Calculated density, band gap, effective hole mass and volume per atom for a set of crystals that contain magnesium

The table below collects the density, band gap, effective hole mass and volume per atom of 16 crystals that contain magnesium, all of which were calculated at the PBE level with SIESTA 5.4.2.

```
crystal	structure	density (g/cm³)	band gap (eV)	hole mass (mₑ)	volume per atom (Å³)
MgZnGeO3	P3m1	4.21	0.85	4.572	13.842
Mg4TiSiO8	F-43m	3.45	4.49	2.262	10.369
Mg4Hf2SiSnN8	P1	5.46	2.25	2.165	13.555
K2MgHfO4	C2/m	5.10	3.74	2.063	14.039
MgTi2ZnO6	Cm	3.90	3.24	1.443	11.977
CsMgF3	cubic perovskite	4.60	6.58	1.426	15.479
Mg2TiSnO6	P4/mmm	4.18	0.90	1.407	12.373
MgZnO2	Pm	4.08	1.81	0.930	12.368
Mg2Zn4SeS5	P3m1	3.50	1.93	0.650	21.709
MgZn4O5	R3m	4.89	1.11	0.582	12.432
MgZn2CdO4	P-42m	5.09	0.90	0.487	13.507
Mg6TeSeS4	P3m1	2.57	1.30	0.476	25.926
Mg3HgSeS3	Pm	3.72	1.49	0.438	25.032
Mg3ZnCd2Se3S3	Cm	3.72	1.70	0.422	25.880
Mg4TeSeS2	Imma	3.59	0.77	0.328	21.274
MgCd2HgTe4	Cm	5.62	0.78	0.181	35.480
```

At one end of the range of volumes per atom stands MgCd2HgTe4 with 35.480 Å³, at the other Mg4TiSiO8 with 10.369 Å³. On the whole, the effective hole mass and the volume per atom move in opposite directions: where the effective hole mass is larger, the volume per atom is usually smaller.

A counterexample is provided by MgZnGeO3, whose effective hole mass is larger than that of MgZnO2 (4.572 mₑ against 0.930 mₑ) while its volume per atom is larger (13.842 Å³ against 12.368 Å³). Those 3 crystals in the table that contain tellurium show a mean volume per atom of 27.560 Å³, the rest one of 15.582 Å³. It should be kept in mind that such calculations cannot establish whether every one of these crystals can actually be made, and some are known only on paper.